**Computed density and volume per atom of crystals of space group R3m**

Listed below are 13 crystals of space group R3m together with their density and volume per atom. The values come from PET-MAD-S 1.6 calculations performed in UPET 0.3.1. Of the quantities listed, the mean atomic mass is the one determined by the formula and not by the calculations.

```
crystal      density (g/cm³)  mean atomic mass (u)  volume per atom (Å³)
Ga2In3As3P2              5.1                  77.1                  25.1
Ge3C                     5.6                  57.5                  17.0
BaZrO2                   5.4                  65.1                  20.1
SnPbSe2                  6.7                 121.0                  29.9
ZrTiC                    5.4                  50.4                  15.4
Al2GaInP4                3.5                  45.3                  21.7
ZnCdTeSe                 5.6                  96.1                  28.7
Hg3Pt2Sn                13.7                 185.1                  22.5
HfSi4Ge4C                5.0                  59.3                  19.8
Al2SbAs                  4.0                  62.7                  26.2
BaHfPt2Bi2              11.2                 187.3                  27.8
SrZrPI                   5.1                  84.2                  27.3
MgIrAs2                  6.5                  91.6                  23.4
```

Taken as a whole, the entries with a larger volume per atom also show a higher mean atomic mass in most cases. The trend does not hold for SrZrPI and Hg3Pt2Sn. Although the volume per atom of SrZrPI is larger (27.3 Å³ compared with 22.5 Å³), its mean atomic mass of 84.2 u is lower than the 185.1 u of Hg3Pt2Sn. Averaged over the 3 crystals that contain carbon, the volume per atom is 17.4 Å³. The remaining crystals average 25.3 Å³. Of all entries, SnPbSe2 shows the largest volume per atom (29.9 Å³). At the other end stands ZrTiC, with 15.4 Å³. Although their volumes per atom are almost equal, at 27.8 Å³ and 27.3 Å³, BaHfPt2Bi2 and SrZrPI differ markedly in mean atomic mass: 187.3 u against 84.2 u. Whether all of these crystals can actually be made is not shown by such calculations, and some are known only on paper.